All entries in the table come from HSE06 calculations in VASP 6.6.1 and give the ionisation energy, electron affinity and minimum direct gap of 19 films with (010) faces. The structures had been relaxed with PBE before these calculations.

| crystal | crystal structure | film | ionisation energy (eV) | electron affinity (eV) | minimum direct gap (eV) |
|---|---|---|---|---|---|
| HfPbS3(010) | Pnma | 7.6 Å | 6.8 | 4.114 | 2.76 |
| Sb2Te2Se(010) | Cm | 8.4 Å | 5.3 | 3.887 | 1.59 |
| LaInCu2O4(010) | C2/m | 9.1 Å | 4.8 | 2.328 | 2.50 |
| SnPbTeS(010) | Cm | 8.8 Å | 4.9 | 3.424 | 1.63 |
| KScBr4(010) | Cmmm | 10.6 Å | 7.6 | 3.736 | 3.91 |
| Al5SbAs3P(010) | Imm2 | 6.1 Å | 5.3 | 4.910 | 0.88 |
| P2Te3(010) | Pnma | 5.8 Å | 5.1 | 4.534 | 0.75 |
| HfTiO4(010) | P2_1/m | 5.5 Å | 8.5 | 3.194 | 5.33 |
| ZrSiN2O(010) | Cc | 5.7 Å | 7.0 | 3.339 | 3.71 |
| Si5Ge(010) | Imm2 | 11.7 Å, H-capped | 5.0 | 3.364 | 1.62 |
| Ga3As2P(010) | Imm2 | 18.0 Å | 5.4 | 3.701 | 1.82 |
| YSc2N3(010) | Immm | 7.0 Å | 3.9 | 2.660 | 1.25 |
| Ge2N2O(010) | Cmc2_1 | 5.8 Å | 7.2 | 4.477 | 2.76 |
| GaIn2Sb2As(010) | Imm2 | 13.5 Å | 4.8 | 4.301 | 0.54 |
| Mg3ZnO4(010) | C2/m | 7.6 Å | 5.7 | 2.923 | 2.74 |
| GaIn2Sb3(010) | Imm2 | 20.7 Å | 4.8 | 4.136 | 0.66 |
| CuSbSe2(010) | Pnma | 10.1 Å | 5.6 | 4.444 | 1.60 |
| Al4SbAsP2(010) | Cm | 4.1 Å | 6.1 | 3.470 | 2.77 |
| TiO2(010) | Pbca | 9.3 Å | 9.0 | 4.830 | 4.13 |

Across the table, a larger minimum direct gap and a higher ionisation energy generally occur together. Compared with Al5SbAs3P(010), LaInCu2O4(010) has a larger minimum direct gap (2.50 eV versus 0.88 eV) and yet a lower ionisation energy (4.8 eV versus 5.3 eV). For the 6 crystals that contain oxygen, the mean ionisation energy comes to 7.0 eV. The other crystals average 5.4 eV. Values of ionisation energy range from 3.9 eV for YSc2N3(010) to 9.0 eV for TiO2(010).